Values for substitution energy, distance to the site's neighbours and maximum gap near the Fermi level of 11 point defects in crystals that contain carbon come from r2SCAN calculations run in the unnamed code.

| crystal | crystal structure | defect | substitution energy (eV) | mean distance to neighbours (Å) | max. gap near the Fermi level (eV) |
|---|---|---|---|---|---|
| Sc4C3 | I-43d | Ag-doped, cell of 28 atoms | 4.231 | 2.277 | 0.651 |
| SiC | wurtzite | Ge-doped, cell of 36 atoms | 4.596 | 2.178 | 2.013 |
| HfSiC2 | P6_3mc | Ga-doped, +0.8% biaxial strain in the (0001) plane, cell of 32 atoms | 1.692 | 2.097 | 1.375 |
| CuCSN | R3m | Sb-doped, cell of 32 atoms | 1.876 | 2.084 | 1.773 |
| ZrSiC2 | P6_3mc | Ta-doped, cell of 32 atoms | 0.626 | 2.047 | 0.732 |
| Si2CN4 | Aea2 | Sn-doped, cell of 28 atoms | 4.003 | 1.876 | 2.271 |
| Al2TeC | R3m | Si-doped, cell of 64 atoms | 1.234 | 1.814 | 0.357 |
| CaC2 | C2/m | Ge-doped, cell of 72 atoms | 2.612 | 1.738 | 1.383 |
| LaCO | C2/m | P-doped, cell of 24 atoms | 1.316 | 1.619 | 1.569 |
| LiC2O2 | C2/m | Si-doped, cell of 50 atoms | −0.184 | 1.554 | 1.925 |
| Y2CN2O2 | P6_3/mmc | B-doped, cell of 42 atoms | 1.102 | 1.329 | 4.043 |

Where the distance to the site's neighbours is larger, the substitution energy is mostly higher as well. Compare Ga-doped HfSiC2 and Sn-doped Si2CN4: the distance to the site's neighbours of Ga-doped HfSiC2 is larger (2.097 Å against 1.876 Å), while its substitution energy is lower (1.692 eV against 4.003 eV). Ta-doped ZrSiC2 and Ge-doped CaC2 also break the trend: Ta-doped ZrSiC2 has the larger distance to the site's neighbours (2.047 Å against 1.738 Å), yet its substitution energy is lower (0.626 eV against 2.612 eV). At 4.596 eV, the substitution energy of Ge-doped SiC is the highest here. The substitution energy of Si-doped LiC2O2, −0.184 eV, is the lowest. Only neutral defects are considered, and their energies assume atoms are exchanged with the pure elements.